Table of minimum direct gaps for crystals of space group Pmm2

Below are 8 crystals of space group Pmm2. Their minimum direct gaps come from calculations with PBE+U in SIESTA. The structures used here come from an earlier relaxation with PBEsol. The mean atomic mass follows from the formula alone. It is not a result of the calculations.

| crystal | mean atomic mass (u) | minimum direct gap (eV) |
|---|---|---|
| Ta3SbO10 | 59 | 1.696 |
| HfTiPb2O6 | 74 | 2.716 |
| Ba3Ti2SnO9 | 51 | 2.717 |
| Sr2HfTiO6 | 50 | 3.049 |
| Ba2HfTiO6 | 60 | 3.100 |
| CaTi2PbO6 | 44 | 3.126 |
| CaHf2PbO6 | 70 | 3.285 |
| CaZr2PbO6 | 53 | 3.287 |

In this table, the minimum direct gap and the mean atomic mass do not seem to be related.